**Crystals that contain sodium: calculated elastic constant C12, volume per atom, density and formation energy**

Here are the elastic constant C12, volume per atom, density and formation energy I got for 7 crystals that contain sodium. All values were calculated in MACE with MACE-MPA-0+D3(BJ).

```
crystal      structure  C12 (GPa)  volume per atom (Å³)  density (g/cm³)  formation energy (eV/atom)
BaNa2MgN2O8        P-3         74                  11.8             3.66                       -1.42
NaNbO3          P4/mbm         77                  12.2             4.47                       -2.61
NaAgCO3       P6_3/mmc         74                  12.9             4.09                       -1.38
NaLaZr2O6       P4/mmm         84                  14.1             5.17                       -3.31
Na2TlAgO2         I4mm         15                  17.4             6.22                       -0.94
NaAlSe2          I-42d         30                  24.8             3.48                       -1.05
BaNaIn3P4        P-43m         40                  28.9             4.01                       -0.20
```

Of all the crystals in the table, NaLaZr2O6 came out with the highest elastic constant C12, 84 GPa, while Na2TlAgO2 came out with the lowest elastic constant C12, 15 GPa. Crystals with a higher elastic constant C12 mostly had a lower formation energy. One exception was BaNaIn3P4: its elastic constant C12 was higher than that of Na2TlAgO2 (40 GPa against 15 GPa), yet its formation energy was higher (-0.20 eV/atom against -0.94 eV/atom).